### Table of bulk modulus, mean nearest-neighbour distance and minimum optical phonon frequency for crystals of space group Cm

This table gives bulk modulus, mean nearest-neighbour distance and minimum optical phonon frequency for 20 crystals of space group Cm, all values calculated with PET-OMat-S in UPET 0.3.1.

| crystal | bulk modulus (GPa) | mean nearest-neighbour distance (Å) | min. optical phonon at Γ (cm⁻¹) |
|---|---|---|---|
| Nb3VC2N2 | 294.9 | 2.167 | 170 |
| Ti3VSi8 | 135.6 | 2.488 | 148 |
| VSi5SnC5 | 164.7 | 1.955 | 123 |
| Ta2NbW3C6 | 322.7 | 2.222 | 121 |
| Ta2WMo2 | 233.8 | 2.731 | 120 |
| Sc2Al3InN6 | 187.6 | 2.080 | 101 |
| Al4Ni4CuIr | 169.8 | 2.473 | 90 |
| Ti2Pt2SeS7 | 48.0 | 2.367 | 80 |
| Ni3SiSn3 | 105.5 | 2.513 | 80 |
| AlIn5P2N4 | 93.7 | 2.172 | 51 |
| GaInAsN | 79.7 | 2.189 | 49 |
| AlGa5Sb4As2 | 48.5 | 2.576 | 43 |
| Zr2TaCo3 | 148.6 | 2.459 | 43 |
| TiReSnTe6 | 19.9 | 2.773 | 41 |
| Si5GePb2 | 57.6 | 2.485 | 40 |
| Sb4Te5Se | 12.9 | 2.982 | 38 |
| ZnCdHgS3 | 56.5 | 2.435 | 36 |
| In8SbP7 | 53.3 | 2.592 | 32 |
| Si6Ge5Sn5 | 53.8 | 2.504 | 32 |
| GaIn3Bi2Sb2 | 33.2 | 2.823 | 16 |

The highest bulk modulus, 322.7 GPa, belongs to Ta2NbW3C6, the lowest, 12.9 GPa, to Sb4Te5Se. Bulk modulus and minimum optical phonon frequency tend to rise together, a higher bulk modulus mostly going with a higher minimum optical phonon frequency. Although the bulk modulus of Si5GePb2 is higher than that of Ti2Pt2SeS7 (57.6 GPa against 48.0 GPa), its minimum optical phonon frequency is lower (40 cm⁻¹ against 80 cm⁻¹). The comparison of Si6Ge5Sn5 with TiReSnTe6 also runs counter to the tendency. The bulk modulus of Si6Ge5Sn5 is higher (53.8 GPa against 19.9 GPa), while its minimum optical phonon frequency (32 cm⁻¹) is lower than that of TiReSnTe6 (41 cm⁻¹).